**A survey of crystals that contain tellurium: computed density, Poisson's ratio, bulk modulus and Young's modulus**

The table below collects the density, Poisson's ratio, bulk modulus and Young's modulus of 10 crystals that contain tellurium, all of which were calculated at the MACE-MPA-0 level with MACE.

| crystal | density (g/cm³) | Poisson's ratio | bulk modulus (GPa) | Young's modulus (GPa) |
|---|---|---|---|---|
| La2TeSO2 (Aem2) | 6.0 | 0.337 | 83 | 81.6 |
| Eu2TeO (R-3m) | 7.7 | 0.327 | 57 | 58.6 |
| Sn8Pb2Te8SeS (Cmmm) | 6.5 | 0.281 | 38 | 50.0 |
| Y2Te2S (P-6m2) | 4.4 | 0.341 | 45 | 42.5 |
| Mg2GaCuTe4 (I-42m) | 4.6 | 0.329 | 41 | 42.2 |
| Mg8Hg4TeSe4S7 (P3m1) | 4.3 | 0.360 | 46 | 38.9 |
| AgInTe2 (P-4m2) | 5.7 | 0.366 | 35 | 28.4 |
| CaTe (P6_3/mmc) | 3.5 | 0.383 | 28 | 20.0 |
| RbKTe3 (Cmc2_1) | 3.9 | 0.302 | 13 | 15.0 |
| Cs4TeSe5 (Cm) | 4.2 | 0.293 | 12 | 14.4 |

The density spans the range from 3.5 g/cm³ for CaTe to 7.7 g/cm³ for Eu2TeO. In most of these crystals a higher density is matched by a higher Young's modulus, although this holds as a tendency rather than a rule. One pair that goes against it is AgInTe2 and Y2Te2S. Although AgInTe2 has the higher density, 5.7 g/cm³ compared with 4.4 g/cm³, its Young's modulus of 28.4 GPa is lower than the 42.5 GPa of Y2Te2S.